Table of lattice parameter c, mean nearest-neighbour distance, lattice parameter b and shear modulus for crystals of space group P1 that contain tellurium

This table collects calculated values of lattice parameter c, mean nearest-neighbour distance, lattice parameter b and shear modulus for 14 crystals of space group P1 that contain tellurium. The calculations used Stillinger-Weber as implemented in LAMMPS 22 Jul 2025.

<table>
<tr><th>crystal</th><th>c (Å)</th><th>mean nearest-neighbour distance (Å)</th><th>b (Å)</th><th>shear modulus (GPa)</th></tr>
<tr><td>Zn4Cd8Te4Se3S5</td><td>10.88</td><td>2.5140</td><td>8.41</td><td>30.3</td></tr>
<tr><td>Cd12TeSeS10</td><td>10.79</td><td>2.5372</td><td>8.34</td><td>37.9</td></tr>
<tr><td>Zn4TeSeS2</td><td>8.03</td><td>2.4106</td><td>8.03</td><td>35.2</td></tr>
<tr><td>ZnCd3HgTe5</td><td>10.12</td><td>2.7396</td><td>9.04</td><td>18.8</td></tr>
<tr><td>Zn4Cd6TeSe3S6</td><td>9.14</td><td>2.4564</td><td>8.23</td><td>34.5</td></tr>
<tr><td>Zn4Cd6Te3SeS6</td><td>9.31</td><td>2.4775</td><td>8.33</td><td>31.6</td></tr>
<tr><td>Cd5Hg3Te6SeS</td><td>8.98</td><td>2.6867</td><td>8.91</td><td>19.7</td></tr>
<tr><td>Zn2Cd3HgTe6</td><td>7.77</td><td>2.7008</td><td>7.77</td><td>19.2</td></tr>
<tr><td>Cd4TeSeS2</td><td>8.56</td><td>2.5718</td><td>7.41</td><td>31.2</td></tr>
<tr><td>Zn2Cd3Hg5Te10</td><td>10.12</td><td>2.7374</td><td>9.02</td><td>17.0</td></tr>
<tr><td>Zn2CdHg3Te6</td><td>7.77</td><td>2.6987</td><td>7.76</td><td>17.1</td></tr>
<tr><td>Zn2CdHg7Te10</td><td>10.12</td><td>2.7365</td><td>9.01</td><td>15.9</td></tr>
<tr><td>Cd4TeSe2S</td><td>8.65</td><td>2.5973</td><td>8.27</td><td>29.4</td></tr>
<tr><td>Hg4TeSeS2</td><td>8.57</td><td>2.5842</td><td>8.57</td><td>19.5</td></tr>
</table>

Consider Zn4TeSeS2 8.03 Å, Cd4TeSeS2 8.56 Å, Hg4TeSeS2 8.57 Å. These crystals differ in a single element from one group, and their lattice parameter c grows with every step down the group. Where the lattice parameter b is larger, the lattice parameter c is usually larger too. The tendency does not hold for ZnCd3HgTe5 and Zn4Cd8Te4Se3S5. Although the lattice parameter b is larger for ZnCd3HgTe5, at 9.04 Å compared with 8.41 Å, its lattice parameter c of 10.12 Å is smaller than the 10.88 Å of Zn4Cd8Te4Se3S5. The tendency also fails for Cd5Hg3Te6SeS and Cd12TeSeS10. The lattice parameter b is larger for Cd5Hg3Te6SeS (8.91 Å) than for Cd12TeSeS10 (8.34 Å). The lattice parameter c, by contrast, is smaller for Cd5Hg3Te6SeS (8.98 Å) than for Cd12TeSeS10 (10.79 Å).